### Comparison of crystals of two elements by calculated elastic constant C12 and electron mean free path at 300 K

The table collects the calculated elastic constant C12 and electron mean free path at 300 K of 7 crystals of two elements, obtained with PBEsol as implemented in the unnamed code.

```
crystal            C12 (GPa)  electron mean free path at 300 K (nm)
PtRu2 (CdI2 type)     211.69                                    5.8
ZrAu2 (I4/mmm)        176.12                                    6.6
TaW7 (Pm-3)           154.50                                    7.9
In2Ir (I4/mcm)        115.08                                    6.6
LaCu2 (P6/mmm)         86.81                                    6.5
Al5Cu (I4/mcm)         52.16                                   11.0
ZnIn2 (fluorite)       39.14                                   11.4
```

In most cases, the electron mean free path at 300 K is shorter where the elastic constant C12 is higher. Counter to the trend, TaW7 shows an electron mean free path at 300 K of 7.9 nm, which is longer than the 6.5 nm found for LaCu2, even though TaW7 has the higher elastic constant C12 (154.50 GPa against 86.81 GPa). Values of the elastic constant C12 range from 39.14 GPa for ZnIn2 to 211.69 GPa for PtRu2.